Table of calculated electron affinity, band gap and ionisation energy for films that contain oxygen

The electron affinity, band gap and ionisation energy reported here for 9 films that contain oxygen are calculated values. They were obtained with CP2K, using PBEsol. All calculations were performed on structures previously relaxed with r2SCAN.

\begin{tabular}{lrrrrr}
\hline
crystal & crystal structure & film & electron affinity (eV) & band gap (eV) & ionisation energy (eV) \\
\hline
Li2SiO3(110) & Cmc2\_1 & 4.7 Å & 1.75 & 3.86 & 5.61 \\
YNbO4(001) & P2/c & 10.5 Å & 3.84 & 3.50 & 7.34 \\
CaMoO4(001) & I4\_1/a & 8.5 Å & 4.27 & 3.32 & 7.59 \\
Sc2HfGeO7(010) & Cm & 4.4 Å & 2.42 & 3.30 & 5.72 \\
Li5AlO4(010) & Pmmn & 9.6 Å & 1.66 & 3.25 & 4.91 \\
ScNbO4(001) & P2/c & 10.1 Å & 3.83 & 3.03 & 6.85 \\
GeSnO4(100) & I-4m2 & 3.9 Å & 5.30 & 2.23 & 7.53 \\
BaO2(001) & I4/mmm & 16.9 Å & 2.26 & 2.14 & 4.39 \\
Bi2TeO2(101) & I4/mmm & 3.8 Å & 3.66 & 0.96 & 4.62 \\
\hline
\end{tabular}

- Where the electron affinity is larger, the ionisation energy is mostly higher too.
- One deviation from the trend is found when BaO2(001) is compared with Li5AlO4(010): with a larger electron affinity (2.26 eV against 1.66 eV), BaO2(001) nevertheless has an ionisation energy that is lower (4.39 eV against 4.91 eV).
- The tendency is also not followed by Bi2TeO2(101) and Li2SiO3(110). A larger electron affinity is computed for Bi2TeO2(101) (3.66 eV) than for Li2SiO3(110) (1.75 eV), whereas the ionisation energy of Bi2TeO2(101), 4.62 eV, is lower than that of Li2SiO3(110), 5.61 eV.
- The ionisation energy is highest for CaMoO4(001) (7.59 eV) and lowest for BaO2(001) (4.39 eV).